This table holds effective hole mass and volume per atom for 11 crystals of three elements. The calculations used r2SCAN+D3(BJ)-ATM as implemented in the unnamed code.

| crystal | structure | hole mass (mₑ) | volume per atom (Å³) |
|---|---|---|---|
| GaAlP2 | P3m1 | 0.348 | 20.22 |
| InOF | Fddd | 0.827 | 12.55 |
| LiScO2 | P6_3/mmc | 1.173 | 12.37 |
| SrMgO2 | P4/mmm | 1.059 | 13.83 |
| Ba3Zr2S7 | I4/mmm | 0.816 | 26.63 |
| Bi4Se3O3 | C2 | 0.657 | 23.83 |
| La2Si2O7 | P2_1/m | 1.827 | 14.70 |
| HfTi3O8 | Immm | 2.254 | 10.88 |
| SrCa2As2 | P-3m1 | 0.620 | 30.10 |
| Zr3Se4S2 | C2/m | 0.614 | 24.96 |
| Ga7AsP6 | Cm | 0.219 | 20.37 |

Across the table, the volume per atom ranges from 10.88 Å³ for HfTi3O8 to 30.10 Å³ for SrCa2As2. The volume per atom and the effective hole mass mostly run against each other: a larger volume per atom usually means a smaller effective hole mass. Ba3Zr2S7 is an exception. Its volume per atom is larger than that of GaAlP2 (26.63 Å³ against 20.22 Å³), but its effective hole mass is larger (0.816 mₑ against 0.348 mₑ). The same holds for SrCa2As2 and Ga7AsP6. SrCa2As2 has a larger volume per atom than Ga7AsP6 (30.10 Å³ and 20.37 Å³). Its effective hole mass, however, is larger (0.620 mₑ and 0.219 mₑ).